**Calculated density of states near the Fermi level, density and mean nearest-neighbour distance of crystals that contain aluminium**

The calculations cover 11 crystals that contain aluminium. They were run with PBE in VASP. The table collects the resulting density of states near the Fermi level, density and mean nearest-neighbour distance. Unlike the other columns, the mean atomic mass is not computed. It is taken from the formula.

| crystal | structure | DOS within 0.2 eV of the Fermi level (states/eV per atom) | mean atomic mass (u) | density (g/cm³) | mean nearest-neighbour distance (Å) |
|---|---|---|---|---|---|
| AlGa3SbN3 | P3m1 | 0.2 | 50 | 5.4 | 2.0467 |
| AlGa3As2N2 | Cm | 0.1 | 52 | 5.0 | 2.1044 |
| Ti3AlC | Pm-3m | 0.6 | 37 | 4.2 | 2.2628 |
| Al2AsP | R-3m | 0.3 | 40 | 3.8 | 2.5681 |
| Sc2AlP3 | Immm | 0.1 | 35 | 3.2 | 2.5774 |
| AlNiCuAu | F-43m | 0.4 | 87 | 10.5 | 2.6135 |
| Nb3Al | Pm-3n | 1.6 | 76 | 7.3 | 2.6730 |
| TiNbAl3Cu3 | P-4m2 | 1.0 | 52 | 5.8 | 2.7069 |
| TiNbAl6 | C2/m | 0.3 | 38 | 3.9 | 2.7142 |
| LiAl | Fd-3m | 0.2 | 17 | 1.8 | 2.7504 |
| AlIn2 | I4/mmm | 0.5 | 86 | 5.9 | 3.1170 |

The density is highest for AlNiCuAu (10.5 g/cm³). It is lowest for LiAl (1.8 g/cm³). A higher density usually means a higher mean atomic mass in this table. The link is a tendency, not an exact one. Compare Ti3AlC with Al2AsP. The density of Ti3AlC is higher, 4.2 g/cm³ against 3.8 g/cm³. But the mean atomic mass of Ti3AlC is lower, 37 u against 40 u. Why is Al2AsP less dense than Ti3AlC? Not because its atoms are lighter, since they are not. The cause is space: 17.452 Å³ per atom in Al2AsP, 14.599 Å³ in Ti3AlC. Density divides mean atomic mass by volume per atom. The larger volume wins. TiNbAl3Cu3 and AlIn2 are a useful pair. They share nearly the same density (5.8 g/cm³ and 5.9 g/cm³). Yet their mean atomic mass is clearly different (52 u and 86 u).

Keep one limit in mind. Such calculations cannot show that every crystal here can be made. Some have only been described on paper.